The table below collects the volume per atom and longitudinal speed of sound of 9 crystals of space group R-3m, all of them calculated with MACE-MPA-0 in MACE.

```
crystal      volume per atom (Å³)  longitudinal speed of sound (km/s)
Cs4TeS                       52.4                                2.50
Hf2Ta3N5                     11.2                                5.40
Zr2Co3Os                     14.7                                5.10
CoNiRu2                      12.6                                6.27
MgAl                         19.6                                6.30
In4C3                        17.3                                3.60
KGdTe2                       37.0                                3.07
La4Zr3HfO14                  14.6                                6.58
ScNbO2                       11.3                                7.99
```

Comparing the longitudinal speed of sound with the volume per atom, one finds that a higher longitudinal speed of sound goes with a smaller volume per atom in most of the table. A departure from this tendency is seen for La4Zr3HfO14 and Hf2Ta3N5. Of the two, La4Zr3HfO14 has the higher longitudinal speed of sound, 6.58 km/s compared with 5.40 km/s, whereas its volume per atom, 14.6 Å³, is larger than the 11.2 Å³ of Hf2Ta3N5. The longitudinal speeds of sound range from 2.50 km/s for Cs4TeS up to 7.99 km/s for ScNbO2.